### Screening point defects in crystals that contain tellurium by distance to the site's neighbours and change in volume per atom

Here we give the distance to the site's neighbours and change in volume per atom for 15 point defects in crystals that contain tellurium. These are calculated values, obtained with CHGNet 0.3.0 in the chgnet package.

```
crystal       crystal structure                                                              defect  mean distance to neighbours (Å)  change in volume (%)
MgCdTeS                    P3m1  Li-doped, +1% biaxial strain in the (0001) plane, cell of 36 atoms                           2.7047                 −0.43
Cd5Te2Se2S                  R3m                                                              25% Sb                           2.8214                 −0.30
MnNiTeSe                   P3m1                                                             16.7% P                           2.2767                 −4.81
CuTe2                      Pa-3                                          Fe-doped, cell of 24 atoms                           2.5905                 −1.77
SnPbTeSe                    R3m                                                            14.3% Sb                           3.1982                 −0.48
ZnTe                zinc blende                                          Bi-doped, cell of 32 atoms                           2.7408                  0.50
K2Te                       Immm   Bi-doped, +1% biaxial strain in the (110) plane, cell of 24 atoms                           3.7326                  0.78
B2Te5                      I4/m                                          Si-doped, cell of 28 atoms                           2.5810                  2.67
HgCdTe2                    P3m1                                                              25% Al                           2.6427                 −1.45
ZnHgTeS                     R3m                                                              25% As                           2.4886                 −3.11
ZnInAsTe                    R3m                                          Bi-doped, cell of 28 atoms                           2.7919                  0.29
Sn4Te2SeS5                   Cm                                                               25% I                           3.3369                  1.65
Cd4TeSe3                   Pmm2                                                            6.25% Al                           2.4007                 −1.52
Cd3Hg2Te3Se2                R3m                                          Ag-doped, cell of 30 atoms                           2.8190                 −0.55
CdPb4Te5                   I4/m                                           I-doped, cell of 40 atoms                           3.4704                  0.62
```

The largest change in volume per atom in the table, 2.67 %, is found for Si-doped B2Te5. At the other end, MnNiTeSe with 16.7% P has the smallest change in volume per atom, −4.81 %. Crystals with a larger change in volume per atom tend to have a larger distance to the site's neighbours as well, though not without exceptions. Compare Si-doped B2Te5 and SnPbTeSe with 14.3% Sb. The change in volume per atom of Si-doped B2Te5 (2.67 %) is larger than that of SnPbTeSe with 14.3% Sb (−0.48 %), but the distance to the site's neighbours of Si-doped B2Te5 (2.5810 Å) is smaller than that of SnPbTeSe with 14.3% Sb (3.1982 Å).